Calculated distance to the site's neighbours and change in volume per atom of iodine-doped crystals that contain tellurium

The distance to the site's neighbours and change in volume per atom of 8 iodine-doped crystals that contain tellurium are listed in the table below. All values were calculated at the PBE level with Quantum ESPRESSO.

| crystal | crystal structure | defect | mean distance to neighbours (Å) | change in volume (%) |
|---|---|---|---|---|
| Mg2TeSe | P-4m2 | I-doped, cell of 32 atoms | 2.996 | 0.97 |
| Cd2HgTe2S | P3m1 | I-doped, cell of 24 atoms | 3.127 | 1.75 |
| ZrTe | NiAs type | I-doped, cell of 36 atoms | 2.977 | 0.07 |
| BaCd2TeC | P3m1 | I-doped, cell of 30 atoms | 3.467 | 1.89 |
| RuTe2 | Pa-3 | I-doped, cell of 24 atoms | 2.789 | 0.20 |
| Cd4TeSe3 | P3m1 | I-doped, +2.4% biaxial strain in the (0001) plane, cell of 32 atoms | 3.101 | 1.81 |
| Pb3TeSe2 | C2/m | I-doped, cell of 30 atoms | 3.432 | 1.94 |
| Zn4TeS3 | P-43m | I-doped, cell of 32 atoms | 2.805 | 1.11 |

The largest change in volume per atom in the table is found for I-doped Pb3TeSe2 (1.94 %), and the smallest for I-doped ZrTe (0.07 %). In most cases, the change in volume per atom is larger where the distance to the site's neighbours is larger. A deviation is observed for I-doped Mg2TeSe compared with I-doped Zn4TeS3. Its distance to the site's neighbours is larger (2.996 Å against 2.805 Å), but its change in volume per atom (0.97 %) is smaller than that of I-doped Zn4TeS3 (1.11 %). The mean change in volume per atom amounts to 1.82 % for the 3 crystals that contain cadmium and to 0.86 % for the others. A similar distance to the site's neighbours does not imply a similar change in volume per atom, as shown by I-doped RuTe2 (2.789 Å, 0.20 %) and I-doped Zn4TeS3 (2.805 Å, 1.11 %).